We calculated the mean nearest-neighbour distance, surface energy and density of states near the Fermi level of 13 films with (110) faces that contain molybdenum with PBE in GPAW and list the results below.

```
crystal         crystal structure    film  mean nearest-neighbour distance (Å)  surface energy (J/m²)  DOS within 0.2 eV of the Fermi level (states/eV per atom)
Ti3Mo4(110)                  C2/m  12.7 Å                                 2.59                    2.6                                                      1.199
TaWMo2(110)               Heusler   6.8 Å                                 2.71                    3.0                                                      1.108
Mo(110)                       bcc   4.4 Å                                 2.56                    2.7                                                      1.074
CoNiMo2(110)                 Pmmm   8.6 Å                                 2.54                    2.5                                                      1.026
TiFe2Mo(110)               P4/mmm   4.2 Å                                 2.40                    2.2                                                      1.018
WMoSi2Ge2(110)               C2/m   6.1 Å                                 2.57                    1.8                                                      0.676
CoMoSi(110)          half-Heusler   5.9 Å                                 2.33                    2.0                                                      0.631
AlCu2Mo(110)               P4/mmm   3.9 Å                                 2.48                    1.5                                                      0.617
TiMoSi4(110)                 F222   4.1 Å                                 2.44                    2.1                                                      0.499
WMoSi4(110)                  Cmme   5.9 Å                                 2.44                    2.4                                                      0.448
WMoN2(110)                   I4mm   8.0 Å                                 2.02                    1.8                                                      0.423
W2MoSi6(110)                 C2/m   8.5 Å                                 2.53                    2.3                                                      0.386
MoB4(110)                    Immm   7.6 Å                                 1.83                    2.0                                                      0.266
```

Crystals with a larger mean nearest-neighbour distance tend to have a higher density of states near the Fermi level as well. Compared with CoMoSi(110), W2MoSi6(110) has a larger mean nearest-neighbour distance (2.53 Å against 2.33 Å) but a lower density of states near the Fermi level (0.386 states/eV per atom against 0.631 states/eV per atom), contrary to the trend. Of the crystals listed, 5 contain silicon. Their density of states near the Fermi level averages 0.528 states/eV per atom, that of the others 0.841 states/eV per atom. Ti3Mo4(110) has the highest density of states near the Fermi level in the table, at 1.199 states/eV per atom, and MoB4(110) the lowest, at 0.266 states/eV per atom.